Below are formation energy and net spin moment per atom of 7 crystals that contain tantalum. They come from PBE+U calculations run in VASP 6.6.1.

| crystal | formation energy (eV/atom) | net moment per atom (μB) |
|---|---|---|
| HfTa2CoO8 (P2) | −3.19 | 0.250 |
| TaCrCuO4 (P4_122) | −2.26 | 0.000 |
| TaCrO4 (I4_1md) | −2.95 | 0.500 |
| Na2TaCo3O8 (P1) | −1.88 | 0.000 |
| Sr2GdTaO6 (P2_1/c) | −3.56 | 0.700 |
| Ta2Mn2Ni2O9 (P-3c1) | −2.44 | 0.000 |
| Sr3Ta2MnO9 (P-3m1) | −3.28 | 0.333 |

The net spin moment per atom and the formation energy tend to move in opposite directions. The tendency does not hold for TaCrO4 and HfTa2CoO8. TaCrO4 has a larger net spin moment per atom (0.500 μB vs. 0.250 μB). Its formation energy is nonetheless higher (−2.95 eV/atom vs. −3.19 eV/atom).